The values in the following table are outward shift of the neighbours, defect formation energy and maximum shift of a host atom for 9 point defects in crystals that contain palladium, all computed with MACE-MPA-0 in MACE.

| crystal | crystal structure | defect | mean outward shift of neighbours (Å) | defect formation energy (eV) | max. shift of a host atom (Å) |
|---|---|---|---|---|---|
| Ca2Pd3Ge | R-3m | Ca vacancy, cell of 23 atoms | −0.05 | 1.497 | 0.670 |
| MgPd | CsCl type | Pd-on-Mg antisite, cell of 32 atoms | 0.04 | 2.313 | 0.075 |
| BaPdF4 | I4/mcm | Pd vacancy, cell of 23 atoms | −0.29 | 1.735 | 2.792 |
| NiPdSi2 | Pmn2_1 | Ni vacancy, cell of 31 atoms | −0.03 | 1.925 | 0.128 |
| KPd2O3 | R-3m | K vacancy, cell of 23 atoms | 0.05 | 2.550 | 0.057 |
| CoPd3 | Cu3Au type | Co-on-Pd antisite, cell of 32 atoms | −0.05 | 0.135 | 0.052 |
| YPdSb | half-Heusler | Sb vacancy, cell of 23 atoms | 0.08 | 3.673 | 0.075 |
| BaPd2AsP | P4/mmm | Pd-on-P antisite, cell of 30 atoms | −0.06 | 0.621 | 0.327 |
| CoPd | R-3m | Pd vacancy, cell of 31 atoms | −0.07 | 1.771 | 0.098 |

On the whole, the outward shift of the neighbours rises with the defect formation energy: where the defect formation energy is higher, the outward shift of the neighbours is mostly larger too. Compare the Pd vacancy in BaPdF4 and the Co-on-Pd antisite in CoPd3: defect formation energy 1.735 eV and 0.135 eV, outward shift of the neighbours −0.29 Å and −0.05 Å. Here the crystal with the higher defect formation energy has the smaller outward shift of the neighbours, against the trend. The Pd vacancy in CoPd likewise does not follow the pattern when set beside the Ca vacancy in Ca2Pd3Ge. With 1.771 eV against 1.497 eV, its defect formation energy is higher, while its outward shift of the neighbours is smaller: −0.07 Å for the Pd vacancy in CoPd and −0.05 Å for the Ca vacancy in Ca2Pd3Ge.